The following table gives calculated formation energy and mean nearest-neighbour distance for 15 crystals of space group Fmm2. The calculations used MACE-MPA-0 and were carried out with MACE.

<table>
<tr><th>crystal</th><th>formation energy (eV/atom)</th><th>mean nearest-neighbour distance (Å)</th></tr>
<tr><td>TiSi3O8</td><td>-2.995</td><td>1.637</td></tr>
<tr><td>GaCd2AgSe2S2</td><td>-0.564</td><td>2.461</td></tr>
<tr><td>MnFeCo</td><td>0.024</td><td>2.467</td></tr>
<tr><td>MnFeNi</td><td>0.023</td><td>2.507</td></tr>
<tr><td>SiSn3</td><td>0.177</td><td>2.632</td></tr>
<tr><td>MnCoNi2B2</td><td>-0.282</td><td>2.125</td></tr>
<tr><td>Pd7RhMo</td><td>-0.079</td><td>2.691</td></tr>
<tr><td>CoCu2SnS4</td><td>-0.314</td><td>2.292</td></tr>
<tr><td>Nb4CN3</td><td>-0.826</td><td>2.232</td></tr>
<tr><td>La3Eu3Ga2O10</td><td>-2.841</td><td>2.135</td></tr>
<tr><td>Al3Cu2Rh</td><td>-0.310</td><td>2.445</td></tr>
<tr><td>Ta10SiGe5</td><td>-0.407</td><td>2.619</td></tr>
<tr><td>ZrSi3O8</td><td>-3.005</td><td>1.652</td></tr>
<tr><td>Lu3GeN3O2</td><td>-1.921</td><td>2.008</td></tr>
<tr><td>NbWMoSi6</td><td>-0.461</td><td>2.614</td></tr>
</table>

SiSn3 shows the highest formation energy in the set, 0.177 eV/atom, while ZrSi3O8 shows the lowest, -3.005 eV/atom. As a tendency, the mean nearest-neighbour distance is larger for crystals whose formation energy is higher. MnCoNi2B2 and GaCd2AgSe2S2 run against the tendency: with a formation energy of -0.282 eV/atom against -0.564 eV/atom, MnCoNi2B2 has the higher formation energy, whereas its mean nearest-neighbour distance, 2.125 Å against 2.461 Å, is smaller.